## Maximum zone-centre phonon frequency without LO shift, density and mean nearest-neighbour distance of crystals that contain yttrium

The following table covers 6 crystals that contain yttrium and gives their maximum zone-centre phonon frequency without LO shift, density and mean nearest-neighbour distance as calculated with MACE-MPA-0 in MACE 0.3.16. The calculations do not produce the mean atomic mass. The formula determines it.

| crystal | structure | max. phonon at Γ, no LO shift (cm⁻¹) | density (g/cm³) | mean nearest-neighbour distance (Å) | mean atomic mass (u) |
|---|---|---|---|---|---|
| LuYO3 | P-3m1 | 571.6 | 7.813 | 2.2530 | 62.37 |
| Y3Zn2Au | P4/mmm | 132.3 | 7.111 | 3.0982 | 99.07 |
| YCd | CsCl type | 115.4 | 6.324 | 3.2502 | 100.66 |
| YSc2Ga3N6 | Cm | 615.6 | 5.524 | 2.0457 | 39.34 |
| YSc2Ga3N6 | Pm | 587.0 | 5.779 | 2.1029 | 39.34 |
| YCoCuP2 | I-4m2 | 286.6 | 6.282 | 2.4251 | 54.67 |

Sorting by mean nearest-neighbour distance gives exactly the reverse of the order by maximum zone-centre phonon frequency without LO shift, without exception. At 3.2502 Å, the mean nearest-neighbour distance of YCd is the largest in the set. YSc2Ga3N6 (Cm) has the smallest, 2.0457 Å.